The table below lists defect formation energy and maximum shift of a host atom for 7 point defects in crystals that contain cadmium. All values were calculated at the PET-MAD-S 1.6 level with UPET.

```json
[
  {"crystal": "HgCdTe2", "crystal structure": "P1", "defect": "Cu interstitial, cell of 25 atoms", "defect formation energy (eV)": 0.7, "max. shift of a host atom (Å)": 0.414},
  {"crystal": "Na2CdPb", "crystal structure": "F-43m", "defect": "Cd vacancy, cell of 31 atoms", "defect formation energy (eV)": 0.5, "max. shift of a host atom (Å)": 0.363},
  {"crystal": "Cd5Te4Se", "crystal structure": "R3m", "defect": "Cd vacancy (site 3 of 5), cell of 29 atoms", "defect formation energy (eV)": 3.0, "max. shift of a host atom (Å)": 0.344},
  {"crystal": "La2CdPd2", "crystal structure": "P4/mbm", "defect": "Cd-on-Pd antisite, cell of 30 atoms", "defect formation energy (eV)": 1.3, "max. shift of a host atom (Å)": 0.158},
  {"crystal": "Li3Cd", "crystal structure": "Fm-3m", "defect": "Li-on-Cd antisite, cell of 32 atoms", "defect formation energy (eV)": 0.0, "max. shift of a host atom (Å)": 0.070},
  {"crystal": "CdPb2SeS2", "crystal structure": "P3m1", "defect": "Se-on-S antisite (next to 3 Cd and 3 Pb), cell of 24 atoms", "defect formation energy (eV)": 0.1, "max. shift of a host atom (Å)": 0.061},
  {"crystal": "Sc6InCd", "crystal structure": "P-6m2", "defect": "C interstitial, cell of 25 atoms", "defect formation energy (eV)": -2.3, "max. shift of a host atom (Å)": 0.053}
]
```

In general, the maximum shift of a host atom is larger where the defect formation energy is higher. The relation is a tendency, not a rule. The tendency does not hold for the Cd vacancy in Cd5Te4Se compared with the Cu interstitial in HgCdTe2. With a higher defect formation energy (3.0 eV, against 0.7 eV for the Cu interstitial in HgCdTe2), the Cd vacancy in Cd5Te4Se has a smaller maximum shift of a host atom, 0.344 Å against 0.414 Å. In this table the maximum shift of a host atom is largest for the Cu interstitial in HgCdTe2 and smallest for the C interstitial in Sc6InCd, with values of 0.414 Å and 0.053 Å. Energies are for neutral defects, with the pure elements as the source and sink of exchanged atoms.